Calculated work function, density of states near the Fermi level and maximum atomic spin moment of 12 films with (110) faces. Method PBE, program VASP.

```
crystal         crystal structure                    film  work function (eV)  DOS within 0.2 eV of the Fermi level (states/eV per atom)  max. spin moment of an atom (μB)
Hf2V3B5(110)                    –  8 Å, Hf at the surface                3.77                                                       0.64                             0.078
ScTaFeCo(110)                P4mm                   8.7 Å                4.10                                                       0.71                             0.437
Nb3V2(110)                      –  12 Å, V at the surface                3.83                                                       1.39                             1.165
AlCoNi(110)          half-Heusler                   3.9 Å                4.44                                                       1.28                             1.337
TiVGe4(110)                  F222                   8.6 Å                4.00                                                       0.61                             1.489
Co(110)                         –  8 Å, Co at the surface                4.35                                                       1.13                             1.827
Co2Pd(110)                 I4/mmm                   7.5 Å                4.76                                                       1.13                             1.925
ZrCrRu2(110)               P4/mmm                   4.5 Å                4.12                                                       1.28                             2.334
Al2Fe3Ru3(110)                  –  8 Å, Ru at the surface                4.71                                                       1.05                             2.336
Fe(110)                         –  8 Å, Fe at the surface                4.79                                                       1.14                             2.577
FeRh(110)               CsCl type                   8.5 Å                4.78                                                       0.86                             3.212
MnNi2Sn(110)              Heusler                   8.6 Å                4.38                                                       0.65                             3.853
```

Crystals with a larger maximum atomic spin moment mostly have a larger work function. An exception is ZrCrRu2(110): its maximum atomic spin moment is larger than that of AlCoNi(110) (2.334 μB against 1.337 μB), yet its work function is smaller (4.12 eV against 4.44 eV). The largest maximum atomic spin moment belongs to MnNi2Sn(110) at 3.853 μB, the smallest maximum atomic spin moment to Hf2V3B5(110) at 0.078 μB. The 3 crystals that contain vanadium have a mean maximum atomic spin moment of 0.911 μB, the others 2.204 μB.